# A table of volumes per atom for crystals with the cubic perovskite structure

This table summarizes volumes per atom of 14 crystals with the cubic perovskite structure, as computed at the PBE level with VASP. Mean atomic masses follow directly from the chemical formulae and were not computed.

```json
[
  {"crystal": "TiWSi3", "mean atomic mass (u)": 63, "volume per atom (Å³)": 20.5},
  {"crystal": "WMoSe3", "mean atomic mass (u)": 103, "volume per atom (Å³)": 22.5},
  {"crystal": "NbAgC3", "mean atomic mass (u)": 47, "volume per atom (Å³)": 12.6},
  {"crystal": "TiAsS3", "mean atomic mass (u)": 44, "volume per atom (Å³)": 20.6},
  {"crystal": "KZnBe3", "mean atomic mass (u)": 26, "volume per atom (Å³)": 17.4},
  {"crystal": "RuMoGe3", "mean atomic mass (u)": 83, "volume per atom (Å³)": 20.5},
  {"crystal": "HgPI3", "mean atomic mass (u)": 122, "volume per atom (Å³)": 34.9},
  {"crystal": "RbCrBr3", "mean atomic mass (u)": 75, "volume per atom (Å³)": 31.3},
  {"crystal": "ZrPdTe3", "mean atomic mass (u)": 116, "volume per atom (Å³)": 28.2},
  {"crystal": "CdIrS3", "mean atomic mass (u)": 80, "volume per atom (Å³)": 21.0},
  {"crystal": "PrYSe3", "mean atomic mass (u)": 93, "volume per atom (Å³)": 31.5},
  {"crystal": "InAsS3", "mean atomic mass (u)": 57, "volume per atom (Å³)": 22.2},
  {"crystal": "ZnRhSe3", "mean atomic mass (u)": 81, "volume per atom (Å³)": 23.8},
  {"crystal": "TlRuS3", "mean atomic mass (u)": 80, "volume per atom (Å³)": 21.0}
]
```

With 34.9 Å³, the volume per atom of HgPI3 is the largest in the set. At the other end, NbAgC3 has 12.6 Å³. A larger volume per atom mostly goes with a higher mean atomic mass, though not in every case. An exception is InAsS3, whose volume per atom of 22.2 Å³ exceeds that of RuMoGe3 (20.5 Å³), yet whose mean atomic mass (57 u) is lower than that of RuMoGe3 (83 u). For WMoSe3 and InAsS3, the volumes per atom almost coincide at 22.5 Å³ and 22.2 Å³, while the mean atomic masses are 103 u and 57 u.